# Table of elastic constant C44, mean nearest-neighbour distance, Young's modulus and elastic constant C13 for crystals of space group P312

Below are elastic constant C44, mean nearest-neighbour distance, Young's modulus and elastic constant C13 of 15 crystals of space group P312, all computed with SevenNet-l3i5 using SevenNet.

| crystal | C44 (GPa) | mean nearest-neighbour distance (Å) | Young's modulus (GPa) | C13 (GPa) |
|---|---|---|---|---|
| MnCdTe2 | 7.3 | 2.936 | 28.6 | 33.9 |
| Mn3ZnCd2Te6 | 5.9 | 2.933 | 20.0 | 33.5 |
| Mn3Zn2CdTe6 | 7.5 | 2.887 | 28.3 | 34.6 |
| MnZnTe2 | 7.3 | 2.882 | 26.6 | 32.9 |
| TaAl10W | 44.8 | 2.769 | 106.2 | 93.3 |
| NbAl10W | 43.1 | 2.766 | 99.2 | 86.6 |
| Al10WMo | 36.5 | 2.749 | 94.0 | 101.2 |
| CrAl10W | 40.5 | 2.724 | 103.5 | 88.0 |
| BaNaVF6 | 26.9 | 2.097 | 45.3 | 36.1 |
| LaTiBiO6 | 46.4 | 2.063 | 114.0 | 81.4 |
| GaBiTeO6 | 62.2 | 2.012 | 147.9 | 81.3 |
| SrMnTeO6 | 33.6 | 2.003 | 108.0 | 45.7 |
| SrMnWO6 | 32.5 | 2.002 | 104.2 | 51.5 |
| LaTiAsO6 | 50.0 | 1.943 | 140.6 | 86.5 |
| LiNiBrO6 | 7.1 | 1.867 | 61.9 | 12.8 |

The mean nearest-neighbour distance spans from 1.867 Å for LiNiBrO6 to 2.936 Å for MnCdTe2. Crystals whose Young's modulus is higher tend to have a smaller mean nearest-neighbour distance. One case against the tendency is TaAl10W versus LiNiBrO6: Young's modulus 106.2 GPa against 61.9 GPa, but mean nearest-neighbour distance 2.769 Å against 1.867 Å, so the mean nearest-neighbour distance of TaAl10W is larger.